Effective hole mass and effective electron mass of crystals that contain silicon

This table reports calculated effective hole mass and effective electron mass for 11 crystals that contain silicon. The calculations used LDA in VASP. The crystal structures had been relaxed beforehand with PBE. The mean atomic mass requires no calculation, since it is fixed by the chemical formula.

| crystal | hole mass (mₑ) | electron mass (mₑ) | mean atomic mass (u) |
|---|---|---|---|
| SiSn3O8 (Immm) | 1.39 | 0.206 | 42.68 |
| ScAlSi2O7 (C2) | 2.56 | 1.485 | 21.83 |
| HfSiN2O (Cm) | 1.38 | 0.976 | 50.12 |
| TaSi2BiO8 (I-4m2) | 0.59 | 1.177 | 47.84 |
| In2SiO5 (Pnma) | 3.81 | 0.297 | 42.21 |
| Zn2SiGeN4 (Pc) | 0.68 | 0.249 | 35.94 |
| Lu2TaNbSi4O16 (P-4m2) | 2.41 | 1.880 | 41.34 |
| HfSi2GeO8 (I-4m2) | 2.08 | 0.356 | 36.27 |
| SiC (P6_3mc) | 0.62 | 0.504 | 20.05 |
| Si3SnO8 (Immm) | 1.35 | 0.342 | 27.58 |
| Al2SiO5 (Pnma) | 2.42 | 0.415 | 20.26 |

With 1.880 mₑ, Lu2TaNbSi4O16 shows the largest effective electron mass of the crystals listed, whereas SiSn3O8 shows the smallest effective electron mass, 0.206 mₑ. In this set, effective hole mass and effective electron mass do not appear to be related in any clear way. Although the effective hole mass of SiSn3O8 (1.39 mₑ) is close to that of HfSiN2O (1.38 mₑ), the effective electron mass is 0.206 mₑ for SiSn3O8 and 0.976 mₑ for HfSiN2O.